**Bulk modulus, elastic constant C13, effective hole mass and density of crystals of space group P4/nmm, computed values**

Listed here are 9 crystals of space group P4/nmm together with their bulk modulus, elastic constant C13, effective hole mass and density, which were computed with PBEsol using Quantum ESPRESSO 7.5.

\begin{tabular}{lrrrr}
\hline
crystal & bulk modulus (GPa) & C13 (GPa) & hole mass (mₑ) & density (g/cm³) \\
\hline
ScInN2 & 194.61 & 130.93 & 0.5 & 6.584 \\
CaHfN2 & 125.85 & 93.22 & 0.6 & 6.583 \\
BaCuSF & 70.10 & 54.13 & 0.9 & 5.696 \\
BaBrF & 43.00 & 34.68 & 1.0 & 5.313 \\
CsLaMoO5 & 37.63 & 19.50 & 2.8 & 5.026 \\
CaIF & 19.62 & 8.02 & 0.8 & 4.332 \\
SrClF & 54.43 & 42.11 & 1.4 & 4.092 \\
NaLiTe & 24.97 & 16.12 & 0.5 & 3.567 \\
LiBeP & 64.78 & 24.19 & 0.4 & 2.041 \\
\hline
\end{tabular}

The bulk modulus is highest for ScInN2, at 194.61 GPa, and lowest for CaIF, at 19.62 GPa. The elastic constant C13 and the bulk modulus tend to rise together: where the elastic constant C13 is higher, the bulk modulus is mostly higher too. This is not without exceptions. BaBrF, whose elastic constant C13 of 34.68 GPa is higher than that of LiBeP (24.19 GPa), has a bulk modulus of 43.00 GPa, which is lower than the 64.78 GPa of LiBeP.